For 6 crystals of space group Fmmm that contain tin I calculated the lattice parameter b, maximum zone-centre phonon frequency without LO shift and mean nearest-neighbour distance with PET-MAD-S 1.6, running the calculations in UPET. The table lists the results.

| crystal | b (Å) | max. phonon at Γ, no LO shift (cm⁻¹) | mean nearest-neighbour distance (Å) |
|---|---|---|---|
| ZnCuSn | 8.78 | 227 | 2.65 |
| AlCuSn | 8.92 | 233 | 2.67 |
| ZrTi2Zn2Sn2 | 9.55 | 297 | 2.73 |
| ZrTi2Sn2Pb2 | 9.83 | 281 | 2.95 |
| ZrTi2Cd2Sn2 | 9.96 | 271 | 2.85 |
| SiSn | 9.97 | 438 | 2.52 |

The lattice parameter b ranges from 8.78 Å for ZnCuSn up to 9.97 Å for SiSn. On the whole, a higher maximum zone-centre phonon frequency without LO shift goes with a larger lattice parameter b in this table. ZrTi2Zn2Sn2 has a higher maximum zone-centre phonon frequency without LO shift than ZrTi2Cd2Sn2 (297 cm⁻¹ against 271 cm⁻¹), yet its lattice parameter b is smaller (9.55 Å against 9.96 Å). I split the table into the 3 crystals that contain zirconium and the others. The mean lattice parameter b is 9.78 Å for the first group and 9.22 Å for the second.